### Crystals of space group I-4: calculated effective electron mass and band gap

For 6 crystals of space group I-4, we calculated the effective electron mass and band gap with SCAN, using VASP, and the results are collected in the table below. The crystal structures used here had been relaxed beforehand with a different method, PBE. No calculation is needed for the mean atomic mass, which follows from the formula of each crystal.

| crystal | mean atomic mass (u) | electron mass (mₑ) | band gap (eV) |
|---|---|---|---|
| SnSiO4 | 35 | 0.60 | 3.66 |
| NaLiB2O4 | 14 | 0.64 | 7.43 |
| HfSi4GeN8 | 34 | 0.46 | 2.71 |
| SiCO4 | 17 | 0.54 | 7.51 |
| Li2ZnSnS4 | 41 | 0.40 | 2.52 |
| Mg2SiSnN4 | 31 | 0.26 | 2.42 |

As a rule, though not without exceptions, a larger band gap goes along with a larger effective electron mass in this set. An exception is SiCO4: its band gap is larger than that of SnSiO4 (7.51 eV against 3.66 eV), yet its effective electron mass is smaller (0.54 mₑ against 0.60 mₑ).